# Change in volume per atom, distance to the site's neighbours and density of states near the Fermi level of point defects in crystals that contain tin

The change in volume per atom, distance to the site's neighbours and density of states near the Fermi level shown for these 12 point defects in crystals that contain tin are calculated values, obtained with r2SCAN in the unnamed code.

| crystal | crystal structure | defect | change in volume (%) | mean distance to neighbours (Å) | DOS within 0.4 eV of the Fermi level (states/eV per atom) |
|---|---|---|---|---|---|
| Sn | I4/mmm | 3.12% Pb | 0.911 | 3.41 | 0.53 |
| CoSn2 | I4/mcm | Ni-doped, cell of 24 atoms | 0.414 | 2.73 | 0.47 |
| AgPd2Sn | P4/mmm | Cd-doped, cell of 32 atoms | 1.305 | 2.89 | 0.45 |
| IrSn2 | fluorite | 6.25% Ge | -1.406 | 2.68 | 0.41 |
| InNi3Sn2 | P6/mmm | Ga-doped, cell of 36 atoms | -0.842 | 2.55 | 0.41 |
| AuSn | NiAs type | Ru-doped, cell of 32 atoms | -1.696 | 2.74 | 0.35 |
| SnP | rock salt | Al-doped, cell of 32 atoms | -1.494 | 2.64 | 0.30 |
| Ge7Sn | Amm2 | 14.3% As | 3.248 | 2.55 | 0.25 |
| Na6ZnSn2 | C2/m | 25% Sb | -0.879 | 2.62 | 0.20 |
| Si4Sn3 | R3m | 12.5% Al | 1.032 | 2.61 | 0.17 |
| Si3GeSn4 | R3m | 6.25% In, +1% biaxial strain in the (0001) plane | 0.563 | 2.73 | 0.16 |
| SiGeSn | P3m1 | 12.5% B | -3.479 | 2.20 | 0.13 |

In this table, density of states near the Fermi level and change in volume per atom show no clear relation. Of all the crystals listed, Ge7Sn with 14.3% As has the largest change in volume per atom (3.248 %) and SiGeSn with 12.5% B the smallest change in volume per atom (-3.479 %).